Using PBE in CP2K 2026.2, we calculated the lattice parameter a and formation energy of 10 crystals of space group P4mm that contain ruthenium, and the results are listed below. Mean atomic mass needs no calculation of the crystal. It is fixed by the formula.

```
crystal       a (Å)  formation energy (eV/atom)  mean atomic mass (u)
Al9AgIrRu    3.9225                     -0.2293                    54
Cu2Ru2SbAs   4.1158                      0.0158                    88
TiTaAlRu     2.9728                     -0.3275                    89
TaAlCoRu     3.1026                     -0.4891                    92
TiAlIrRu     3.0712                     -0.8824                    92
AlCuIrRu     2.8752                     -0.1704                    96
TiTaCoRu     3.0839                     -0.4181                    97
Ti3Ta2CuRu4  3.0929                     -0.4795                    97
NiPtRu2      2.7014                      0.0108                   114
CuPtIrRu     2.7363                     -0.0309                   138
```

For lattice parameter a, the extremes are Cu2Ru2SbAs (4.1158 Å), with the largest value, and NiPtRu2 (2.7014 Å), with the smallest value. There is a general tendency for the lattice parameter a to be smaller in crystals whose mean atomic mass is higher. Exceptions exist. For Ti3Ta2CuRu4, the mean atomic mass is 97 u and the lattice parameter a 3.0929 Å, for TiTaAlRu they are 89 u and 2.9728 Å, so the mean atomic mass of Ti3Ta2CuRu4 is higher while its lattice parameter a is larger. Cu2Ru2SbAs and TiTaAlRu have nearly the same mean atomic mass (88 u and 89 u), but their lattice parameter a differs clearly: 4.1158 Å against 2.9728 Å.

Not every crystal here is necessarily makeable, and these calculations cannot settle that. Some exist only on paper.